**Calculated net spin moments per atom of crystals of space group P4/mmm**

Using VASP with SCAN, I calculated the net spin moments per atom of 15 crystals of space group P4/mmm, and these are the values. The geometries used here had been relaxed with PBEsol in advance. Only the mean atomic mass is not a calculated quantity here, since it follows from the formula.

| crystal | net moment per atom (μB) | mean atomic mass (u) |
|---|---|---|
| Fe2CoRu | 2.2 | 67.92 |
| Fe2PdRu | 2.0 | 79.80 |
| Co3Pd | 1.5 | 70.80 |
| Mn2NiHg3 | 1.4 | 128.39 |
| MnFeNi6 | 1.4 | 57.87 |
| Fe2CoPd5 | 1.3 | 87.84 |
| NiPd | 0.5 | 82.56 |
| KRuSn2O6 | 0.5 | 47.36 |
| Ba2NbFeO6 | 0.5 | 51.94 |
| La2AlFeO6 | 0.4 | 45.66 |
| La2MnAlO6 | 0.4 | 45.57 |
| Co2SiGe | 0.4 | 54.65 |
| Hf5CrN6 | 0.2 | 85.71 |
| TiNbO4 | 0.2 | 34.13 |
| FePt3 | 0.0 | 160.27 |

Knowing the net spin moment per atom of a crystal here says little about its mean atomic mass. At the top of the range in net spin moment per atom is Fe2CoRu with 2.2 μB, at the bottom FePt3 with 0.0 μB.